## Calculated mean nearest-neighbour distance, density and minimum direct gap of crystals that contain carbon

The table lists the mean nearest-neighbour distance, density and minimum direct gap of 17 crystals that contain carbon, which we calculate with PBEsol in Quantum ESPRESSO. We take the mean atomic mass from the formula, not from the calculations.

| crystal | structure | mean nearest-neighbour distance (Å) | density (g/cm³) | mean atomic mass (u) | minimum direct gap (eV) |
|---|---|---|---|---|---|
| Na2H3CO4F | P2_1/m | 1.3648 | 2.2 | 13 | 5.129 |
| SiCO4 | P6_3 | 1.4140 | 2.5 | 17 | 6.238 |
| BC2N | Pmm2 | 1.5434 | 3.5 | 12 | 1.771 |
| KLaC2O6 | Pmn2_1 | 1.5486 | 3.7 | 30 | 3.952 |
| SnCN2 | R-3m | 1.5659 | 4.2 | 40 | 1.415 |
| Li2CO3 | P6_3/mcm | 1.5716 | 2.5 | 12 | 4.166 |
| BaCN2 | R-3m | 1.6267 | 3.7 | 44 | 3.821 |
| NaCSN | R3m | 1.6420 | 1.7 | 20 | 4.221 |
| GaSiCN | P3m1 | 1.8560 | 4.8 | 31 | 2.852 |
| TiSi2C3 | I-4m2 | 1.9144 | 3.5 | 23 | 0.751 |
| TiHgCO | P3m1 | 1.9355 | 7.8 | 69 | 1.848 |
| Se2C | Ima2 | 1.9855 | 4.0 | 57 | 1.380 |
| Si7C | I-42m | 2.0887 | 2.5 | 26 | 0.247 |
| ZrC | R3m | 2.1745 | 5.4 | 52 | 0.634 |
| ZrSnC2 | P-4m2 | 2.1842 | 6.0 | 58 | 0.540 |
| Cs4AgRhC4 | P-3m1 | 2.2257 | 4.6 | 79 | 0.990 |
| Na2Zn2TeC | Pmm2 | 2.3733 | 4.2 | 53 | 0.390 |

In most cases, a larger minimum direct gap goes with a smaller mean nearest-neighbour distance. NaCSN and BC2N go against this tendency. The minimum direct gap of NaCSN is larger (4.221 eV against 1.771 eV), yet its mean nearest-neighbour distance is larger (1.6420 Å against 1.5434 Å). We split the table into the 5 crystals that contain oxygen and the others. The mean minimum direct gap is 4.267 eV for the first group and 1.584 eV for the second.